Crystals that contain boron: formation energy and density of states near the Fermi level

For 12 crystals that contain boron we calculated formation energy and density of states near the Fermi level with PBE, using VASP, and collected the results in the table.

| crystal | structure | formation energy (eV/atom) | DOS within 0.2 eV of the Fermi level (states/eV per atom) |
|---|---|---|---|
| Nb2BP | P6_3/mmc | -0.8715 | 0.3 |
| ScTaIr6B | F-43m | -0.7021 | 0.4 |
| CrMoB2 | I4_1md | -0.4909 | 0.5 |
| MnCoB2 | I-4m2 | -0.4329 | 0.6 |
| CrCoNi2B4 | Pm | -0.3334 | 0.5 |
| GaCuBSe4 | I-4 | -0.2610 | 0.4 |
| B4AsPN2 | P3m1 | -0.0230 | 0.1 |
| CoPdB | Fmmm | -0.0009 | 0.9 |
| Al3SiB5 | Amm2 | 0.1692 | 0.2 |
| InBSb2 | P-4m2 | 0.3863 | 0.1 |
| In4BAs2N3 | R3m | 0.3940 | 0.2 |
| W4BTe | I-4m2 | 1.2173 | 1.1 |

W4BTe tops the table in formation energy with 1.2173 eV/atom, while Nb2BP comes last with -0.8715 eV/atom. Knowing the density of states near the Fermi level of a crystal in this table tells little about its formation energy.